**Table of Fermi velocity, density of states near the Fermi level, lattice parameter a and density for crystals with the Heusler structure**

Below, 6 crystals with the Heusler structure are listed together with their Fermi velocity, density of states near the Fermi level, lattice parameter a and density. All values were obtained from calculations with PBE+rVV10L in VASP.

\begin{tabular}{lrrrr}
\hline
crystal & mean Fermi velocity (×10⁵ m/s) & DOS within 0.2 eV of the Fermi level (states/eV per atom) & a (Å) & density (g/cm³) \\
\hline
LiPd2Ge & 7.060 & 0.456 & 6.05 & 8.76 \\
SrCdHg2 & 8.460 & 0.507 & 7.51 & 9.44 \\
LiPd2As & 5.266 & 0.523 & 6.12 & 8.55 \\
SrTlHg2 & 8.397 & 0.545 & 7.66 & 10.25 \\
SrCaHg2 & 6.721 & 0.617 & 7.76 & 7.52 \\
NaSrHg2 & 5.451 & 0.871 & 7.72 & 7.40 \\
\hline
\end{tabular}

The highest density in the table is found for SrTlHg2 (10.25 g/cm³), the lowest for NaSrHg2 (7.40 g/cm³). Crystals with a higher density tend to have a higher Fermi velocity as well. One departure is seen for LiPd2As, whose density of 8.55 g/cm³ is higher than the 7.52 g/cm³ of SrCaHg2, while its Fermi velocity of 5.266 ×10⁵ m/s is lower than the 6.721 ×10⁵ m/s of SrCaHg2.